Record of density and volume per atom for crystals of three elements

Below: density and volume per atom for 14 crystals of three elements, as calculated with PBEsol in VASP 6.6.1. Unlike the other columns, the mean atomic mass followed directly from the formula.

| crystal | density (g/cm³) | mean atomic mass (u) | volume per atom (Å³) |
|---|---|---|---|
| Pr2Au2Sn (P4/mbm) | 10.8 | 159 | 24.3 |
| ScTiIr4 (F-43m) | 14.9 | 144 | 16.0 |
| CdPb4Se5 (I4/mmm) | 8.1 | 134 | 27.4 |
| ScAuSn (P6_3/mmc) | 9.9 | 120 | 20.1 |
| Nb6PtRh (P4/mmm) | 10.6 | 107 | 16.7 |
| NbCo6W (P4/mmm) | 11.5 | 79 | 11.3 |
| Be4Te3Se (P-4m2) | 5.0 | 62 | 20.8 |
| Li2MgPb (P6_3/mmc) | 4.6 | 61 | 22.1 |
| Co4SiGe3 (Im-3m) | 8.6 | 60 | 11.6 |
| RbSbO3 (cubic perovskite) | 6.4 | 51 | 13.2 |
| Zn2CdO3 (P6_3mc) | 6.1 | 49 | 13.2 |
| CdCoB2 (Amm2) | 7.5 | 48 | 10.7 |
| ZnAgF3 (cubic perovskite) | 6.0 | 46 | 12.7 |
| ScAl2N3 (I-4m2) | 3.3 | 23 | 11.7 |

The volume per atom was largest for CdPb4Se5 (27.4 Å³) and smallest for CdCoB2 (10.7 Å³). The table showed a tendency for the volume per atom to be larger in crystals whose mean atomic mass was higher. Against this tendency, the volume per atom of NbCo6W (11.3 Å³) was smaller than that of Zn2CdO3 (13.2 Å³), even though NbCo6W had the higher mean atomic mass (79 u against 49 u). For ScTiIr4 and Li2MgPb the tendency did not hold either. The mean atomic mass was 144 u for ScTiIr4 and 61 u for Li2MgPb, so the mean atomic mass of ScTiIr4 was higher. The volume per atom was 16.0 Å³ for ScTiIr4 and 22.1 Å³ for Li2MgPb, so the volume per atom of ScTiIr4 was smaller. The volume per atom of Li2MgPb (22.1 Å³) differed clearly from that of Co4SiGe3 (11.6 Å³), even though their mean atomic mass was nearly equal (61 u and 60 u). The 3 crystals that contain cobalt had a mean volume per atom of 11.2 Å³. The others had a mean of 18.0 Å³.